Computed layer spacing, effective hole mass, band gap and mean nearest-neighbour distance for sheets that contain zirconium

Below are 12 sheets that contain zirconium, each with its layer spacing, effective hole mass, band gap and mean nearest-neighbour distance as calculated with PBE+D3(BJ) in VASP.

| crystal | form | layer spacing (Å) | hole mass (mₑ) | band gap (eV) | mean nearest-neighbour distance (Å) |
|---|---|---|---|---|---|
| ZrPI | 2 layers | 6.3184 | 0.371 | 0.547 | 2.6987 |
| ZrHfSe4 | 2 layers | 6.0807 | 0.176 | 0.308 | 2.6718 |
| ZrHf4Se10 | 2 layers | 6.0968 | 0.178 | 0.372 | 2.6694 |
| ZrHf3Se7S | 2 layers | 6.0614 | 0.187 | 0.399 | 2.6273 |
| Zr2Se3S | 2 layers | 6.0029 | 0.187 | 0.343 | 2.6199 |
| ZrSeS | 5 layers | 5.8940 | 0.219 | 0.428 | 2.5996 |
| ZrSn2S6 | 2 layers | 5.8364 | 0.349 | 0.898 | 2.5666 |
| ZrS2 | 3 layers | 5.7323 | 0.273 | 0.964 | 2.5586 |
| ZrHf2S6 | 2 layers | 5.7741 | 0.263 | 1.067 | 2.5396 |
| ZrHf2TiS8 | 2 layers | 5.7266 | 0.233 | 0.566 | 2.4926 |
| ZrNCl | 3 layers | 9.1846 | 1.202 | 1.802 | 2.3358 |
| ZrHf2TiBr4N4 | 2 layers | 8.5774 | 0.367 | 1.109 | 2.2721 |

A larger band gap tends to go with a larger effective hole mass in this table. The tendency does not hold between ZrHf2S6 and ZrPI: the band gap is 1.067 eV for ZrHf2S6 and 0.547 eV for ZrPI, but the effective hole mass is 0.263 mₑ for ZrHf2S6 and 0.371 mₑ for ZrPI, so ZrHf2S6 has the smaller effective hole mass. For the 5 crystals that contain selenium, the mean effective hole mass comes to 0.189 mₑ. The remaining crystals average 0.437 mₑ.